## Computed values of density, formation energy, band gap and mean nearest-neighbour distance for crystals that contain cadmium

The following values of density, formation energy, band gap and mean nearest-neighbour distance were computed for 9 crystals that contain cadmium. All calculations were performed with r2SCAN in VASP 6.6.1.

| crystal | density (g/cm³) | formation energy (eV/atom) | band gap (eV) | mean nearest-neighbour distance (Å) |
|---|---|---|---|---|
| Cd4Te3Se (C2/m) | 7.01 | -0.4455 | 0.000 | 2.93 |
| Cd6Se5S (Cm) | 5.38 | -0.7562 | 1.054 | 2.62 |
| Cd3As2 (P4_2/nmc) | 6.21 | -0.1751 | 0.000 | 2.64 |
| CdF2 (P3_121) | 6.43 | -2.2961 | 2.828 | 2.23 |
| Zn4Cd4Te5Se3 (Pm) | 5.61 | -0.6286 | 1.043 | 2.59 |
| CaZn2CdO4 (P3m1) | 5.01 | -1.8160 | 1.185 | 2.05 |
| ZnCdCu2O4 (Pm) | 6.08 | -0.9089 | 0.000 | 1.98 |
| Cd2Cu2AsP (P-6m2) | 7.11 | 0.0211 | 0.000 | 2.54 |
| CsLuCdS3 (Cmcm) | 5.05 | -1.6448 | 3.242 | 2.71 |

The formation energy ranges from -2.2961 eV/atom for CdF2 to 0.0211 eV/atom for Cd2Cu2AsP. As a rule, though not without exceptions, the formation energy is lower for those crystals whose band gap is larger. The trend does not hold for Zn4Cd4Te5Se3 and ZnCdCu2O4: although Zn4Cd4Te5Se3 has the larger band gap of the two (1.043 eV against 0.000 eV), its formation energy of -0.6286 eV/atom is higher than the -0.9089 eV/atom of ZnCdCu2O4.